## The maximum shift of a host atom, outward shift of the neighbours and defect formation energy of silicon vacancies

Calculations with PBEsol in GPAW have given us the maximum shift of a host atom, outward shift of the neighbours and defect formation energy of 10 silicon vacancies, which are set out in the table below.

| crystal | crystal structure | defect | max. shift of a host atom (Å) | mean outward shift of neighbours (Å) | defect formation energy (eV) |
|---|---|---|---|---|---|
| Si2Ge | Cm | Si vacancy (site 6 of 8), cell of 23 atoms | 0.4 | -0.2 | 2.6 |
| TaWMoSi6 | Fmm2 | Si vacancy (next to 3 Mo, 5 Si, 1 Ta and 1 W), cell of 26 atoms | 0.1 | 0.0 | 3.1 |
| SiGe4 | C2/m | Si vacancy, cell of 29 atoms | 0.6 | -0.4 | 2.7 |
| Si2Ge5 | C2/m | Si vacancy (next to 3 Ge and 1 Si), cell of 27 atoms | 1.1 | -0.5 | 2.6 |
| SiC | Cm | Si vacancy (site 6 of 6), cell of 23 atoms | 0.8 | 0.4 | 4.3 |
| Si5SnC6 | P3m1 | Si vacancy (site 2 of 5), cell of 47 atoms | 0.3 | 0.3 | 7.2 |
| Si | C2/m | Si vacancy (site 4 of 4), cell of 31 atoms | 2.0 | -0.5 | 2.6 |
| Si5Ge3Sn2 | Cm | Si vacancy (site 1 of 5), cell of 29 atoms | 1.8 | -0.4 | 2.2 |
| Si3Ge | C2/m | Si vacancy (next to 2 Ge and 2 Si), cell of 31 atoms | 0.4 | -0.3 | 3.1 |
| SiGe | Pmma | Si vacancy, −1.2% biaxial strain in the (100) plane, cell of 31 atoms | 0.5 | -0.4 | 2.9 |

The mean outward shift of the neighbours of the 6 crystals that contain germanium is -0.4 Å. The crystals that remain have a mean outward shift of the neighbours of 0.1 Å. In most cases, the crystals whose outward shift of the neighbours is larger are also those whose defect formation energy is higher. This tendency does not hold everywhere. The Si vacancy in Si2Ge has a larger outward shift of the neighbours than the Si vacancy in SiGe (-0.2 Å against -0.4 Å), yet its defect formation energy of 2.6 eV is lower than the 2.9 eV of the Si vacancy in SiGe.